## Crystals that contain gallium compared by effective electron mass and minimum direct gap

Here we give calculated effective electron mass and minimum direct gap for 14 crystals that contain gallium. All values come from PBE+D3(BJ) runs in VASP.

| crystal | electron mass (mₑ) | minimum direct gap (eV) |
|---|---|---|
| GaInSe2 (Pmn2_1) | 0.09 | 0.47 |
| Ga6TeSe3S2 (P321) | 0.13 | 1.00 |
| Ga8Se5S3 (P3m1) | 0.15 | 1.02 |
| GaAgCl4 (C2/m) | 0.49 | 2.02 |
| GaAlP2 (P3m1) | 0.29 | 1.67 |
| Ga3Te2Se (C2/m) | 0.21 | 0.77 |
| Ga2In4Se5S (Cm) | 0.09 | 0.47 |
| ZnGa2S4 (R-3m) | 0.19 | 1.18 |
| GaIn3Se4 (P2_1/m) | 0.08 | 0.39 |
| GaB5PN5 (Amm2) | 0.48 | 1.15 |
| GaInSeS (P6_3mc) | 0.12 | 0.59 |
| Ga4In4Se7S (Pm) | 0.09 | 0.44 |
| LiGaBr4 (Cmmm) | 0.27 | 1.12 |
| GaB3AsN3 (Pmm2) | 0.48 | 0.74 |

- In this set, the minimum direct gap is largest for GaAgCl4 (2.02 eV) and smallest for GaIn3Se4 (0.39 eV).
- Looking across the table, effective electron mass and minimum direct gap mostly move together, a larger effective electron mass usually meaning a larger minimum direct gap.
- GaB3AsN3 runs against this trend: its effective electron mass is larger than that of ZnGa2S4 (0.48 mₑ against 0.19 mₑ), yet its minimum direct gap, at 0.74 eV, is smaller than the 1.18 eV of ZnGa2S4.
- For the 5 crystals that contain indium, the mean minimum direct gap is 0.47 eV, compared with 1.19 eV for all other entries.